For 6 sheets that contain antimony I calculated the ionisation energy, band gap and electron affinity with HSEsol in VASP. The results are in the table that follows. Before these calculations, all structures had been relaxed with r2SCAN+D3(BJ).

| crystal | form | ionisation energy (eV) | band gap (eV) | electron affinity (eV) |
|---|---|---|---|---|
| Sb2S3 | 3 layers | 5.97 | 0.825 | 5.1 |
| Sb4Te5Se | 3 layers | 5.05 | 0.524 | 4.5 |
| BiSbTe2Se | single layer | 5.54 | 1.091 | 4.5 |
| BiSb5Te9 | 2 layers | 5.17 | 0.738 | 4.4 |
| Sb2Te3 | 2 layers | 5.10 | 0.687 | 4.4 |
| InSbS | single layer | 5.81 | 2.439 | 3.4 |

Ionisation energy and band gap broadly move together. Most crystals with a higher ionisation energy also have a larger band gap. An example against the trend: Sb2S3 has a higher ionisation energy than BiSbTe2Se, 5.97 eV compared with 5.54 eV, and still a smaller band gap, 0.825 eV compared with 1.091 eV.